Computed mean nearest-neighbour distance and maximum atomic spin moment for a set of crystals of space group P2/m

This table collects the mean nearest-neighbour distance and maximum atomic spin moment of 9 crystals of space group P2/m. The values come from PBE calculations carried out in the unnamed code.

\begin{tabular}{lrr}
\hline
crystal & mean nearest-neighbour distance (Å) & max. spin moment of an atom (μB) \\
\hline
Ti3VO8 & 1.9436 & 0.77 \\
Fe3CoNi8 & 2.4897 & 2.90 \\
LiCo2O4 & 1.9241 & 0.44 \\
AlCuSb4O12 & 2.0163 & 0.17 \\
Fe3NiAs8 & 2.3549 & 0.54 \\
Mn3FeSb4 & 2.6892 & 3.22 \\
MnFe2Ni & 2.4693 & 1.85 \\
MnFeB8 & 1.7679 & 0.50 \\
Pt3RhO8 & 2.0095 & 0.31 \\
\hline
\end{tabular}

Where the mean nearest-neighbour distance is larger, the maximum atomic spin moment is mostly larger too. The trend does not hold for AlCuSb4O12 against MnFeB8. Although AlCuSb4O12 has a larger mean nearest-neighbour distance, 2.0163 Å compared with 1.7679 Å, its maximum atomic spin moment of 0.17 μB is smaller than the 0.50 μB of MnFeB8. The largest mean nearest-neighbour distance in the table belongs to Mn3FeSb4 (2.6892 Å), the smallest to MnFeB8 (1.7679 Å).